Calculated values of surface energy and mean nearest-neighbour distance for 10 films with (001) faces that contain boron follow. Method: PET-OMat-S. Program: UPET 0.3.1.

```
crystal       crystal structure    film  surface energy (J/m²)  mean nearest-neighbour distance (Å)
FeB4(001)                  Pnnm   4.5 Å                    2.5                               1.7310
Mg2MnB6(001)               C2/m   6.2 Å                    1.9                               1.8833
Ta2B(001)                  Pbcn  11.3 Å                    2.8                               2.2196
ThB12(001)                Fm-3m   7.6 Å                    3.1                               1.7695
FeB(001)                   Cmcm   5.9 Å                    3.0                               1.9267
Fe2MoB4(001)               Immm   6.3 Å                    2.4                               1.9420
YB12(001)                 Fm-3m   7.5 Å                    3.3                               1.7604
V2B3(001)                  Cmcm   8.9 Å                    3.6                               1.9283
RbBSe3(001)              P2_1/c  11.9 Å                    0.2                               2.3400
CrB(001)                   Cmcm  11.6 Å                    3.9                               1.9500
```

The mean nearest-neighbour distance shows no clear dependence on the surface energy in these data. The largest mean nearest-neighbour distance belongs to RbBSe3(001) (2.3400 Å), the smallest mean nearest-neighbour distance to FeB4(001) (1.7310 Å).